## Ionisation energy, electron affinity, mean nearest-neighbour distance and surface energy of films with (100) faces that contain arsenic

Each row is one of 6 films with (100) faces that contain arsenic, and the columns give its ionisation energy, electron affinity, mean nearest-neighbour distance and surface energy as calculated with LDA using CP2K.

| crystal | crystal structure | film | ionisation energy (eV) | electron affinity (eV) | mean nearest-neighbour distance (Å) | surface energy (J/m²) |
|---|---|---|---|---|---|---|
| GaIn2As3(100) | Imm2 | 8.4 Å | 4.98 | 4.0 | 2.4893 | 0.657 |
| Al3AsP2(100) | Pmn2_1 | 3.9 Å | 6.06 | 3.9 | 2.2946 | 0.857 |
| Al2InSbAs2(100) | Imm2 | 6.3 Å | 5.04 | 5.0 | 2.5052 | 0.761 |
| In3SbAsP(100) | Imm2 | 8.6 Å | 4.81 | 4.2 | 2.5961 | 0.599 |
| B3AsN2(100) | Imm2 | 5.7 Å | 5.85 | 3.5 | 1.5180 | 0.160 |
| Ga2BSb2As(100) | Imm2 | 4.0 Å | 4.94 | 4.0 | 2.2056 | 0.533 |

Compare the mean nearest-neighbour distance and electron affinity columns: a larger mean nearest-neighbour distance tends to go with a larger electron affinity. An exception is Al3AsP2(100): its mean nearest-neighbour distance is larger than that of Ga2BSb2As(100) (2.2946 Å against 2.2056 Å), yet its electron affinity is smaller (3.9 eV against 4.0 eV). The 3 crystals that contain indium have a mean electron affinity of 4.4 eV, the others one of 3.8 eV.